# Crystals of space group P4/mmm that contain oxygen: transverse speed of sound, elastic constant C44 and Poisson's ratio

We calculated the transverse speed of sound, elastic constant C44 and Poisson's ratio of 12 crystals of space group P4/mmm that contain oxygen with PBE, using VASP. The results are listed below.

| crystal | transverse speed of sound (km/s) | C44 (GPa) | Poisson's ratio |
|---|---|---|---|
| Ba2ZrPbO6 | 3.249 | 69.9 | 0.25 |
| CaCuO2 | 3.653 | 32.5 | 0.28 |
| NaInO | 2.633 | 33.6 | 0.20 |
| KHf2BiO6 | 3.198 | 69.6 | 0.28 |
| Ba2TaAlO6 | 3.788 | 119.7 | 0.22 |
| BaSn2PbO6 | 3.243 | 80.7 | 0.25 |
| Rb2Sn2O5 | 2.575 | 31.0 | 0.29 |
| LaYAl2O6 | 4.720 | 146.3 | 0.23 |
| Sr2GaSbO6 | 3.893 | 84.9 | 0.24 |
| Ba2TaGaO6 | 3.502 | 99.2 | 0.23 |
| Ca2TaAlO6 | 4.377 | 83.6 | 0.26 |
| TiPbSeO2 | 2.756 | 26.1 | 0.28 |

Of all entries, Rb2Sn2O5 has the highest Poisson's ratio (0.29) and NaInO the lowest Poisson's ratio (0.20). The Poisson's ratio and the elastic constant C44 tend to move in opposite directions: a higher Poisson's ratio usually comes with a lower elastic constant C44. Sr2GaSbO6 and NaInO go against this tendency. Sr2GaSbO6 has the higher Poisson's ratio (0.24 against 0.20), yet its elastic constant C44 is higher: 84.9 GPa against 33.6 GPa.